Here 7 crystals that contain hafnium appear with their density of states near the Fermi level, formation energy and Fermi velocity, each computed with PBEsol using VASP 6.6.1.

```
crystal  structure  DOS within 0.2 eV of the Fermi level (states/eV per atom)  formation energy (eV/atom)  mean Fermi velocity (×10⁵ m/s)
Hf2CoCu     P4/mmm                                                       0.82                       -0.26                             3.9
ZrHf         P-3m1                                                       0.92                        0.01                             3.3
HfF2        I4/mmm                                                       0.53                       -2.21                             3.8
ZrHf3         Pmm2                                                       0.83                        0.00                             3.3
ZrHfCu        I4mm                                                       0.54                       -0.15                             4.1
HfCrNO         R3m                                                       0.42                       -1.64                             2.5
HfTaB2      P4/mmm                                                       0.31                       -0.57                             7.8
```

ZrHf has the highest formation energy in the table, 0.01 eV/atom, and HfF2 the lowest, -2.21 eV/atom. The table shows a tendency for the formation energy to increase with the density of states near the Fermi level. HfF2 and HfTaB2 go against this tendency: HfF2 has the higher density of states near the Fermi level (0.53 states/eV per atom against 0.31 states/eV per atom), yet its formation energy is lower (-2.21 eV/atom against -0.57 eV/atom).